For this table we calculated the band gaps of 12 crystals that contain indium, using TASK as implemented in GPAW. The structures used here were relaxed beforehand with PBEsol. Unlike the other columns, the mean atomic mass is worked out from the formula alone.

```
crystal             band gap (eV)  mean atomic mass (u)
InAlN2 (P-4m2)              2.111                 42.45
InF3 (ReO3 type)            6.455                 42.95
YScInN3 (Imm2)              2.106                 48.45
AlIn2N3 (P3m1)              1.153                 49.77
AlGa2InP4 (I-42m)           2.458                 50.64
GaInN2 (P-4m2)              1.169                 53.14
KInS2 (R-3m)                3.331                 54.51
GaInAsP (Pmm2)              1.423                 72.61
AlIn2As3 (P3m1)             1.399                 80.23
Ga3In2As5 (C2)              1.157                 81.34
GaInSb2 (P-4m2)             0.454                107.02
In3AuP2Te2 (P-4m2)          0.224                107.32
```

- As a rule of thumb for this set, the higher the mean atomic mass, the smaller the band gap, with some exceptions.
- An example that goes the other way: the mean atomic mass of GaInAsP (72.61 u) is higher than that of AlIn2N3 (49.77 u), and still GaInAsP has a larger band gap, 1.423 eV compared with 1.153 eV.
- The band gap spans from 0.224 eV for In3AuP2Te2 up to 6.455 eV for InF3.
- For InAlN2 and InF3 the mean atomic mass is almost the same (42.45 u versus 42.95 u), yet the band gap of InAlN2 is 2.111 eV and that of InF3 is 6.455 eV.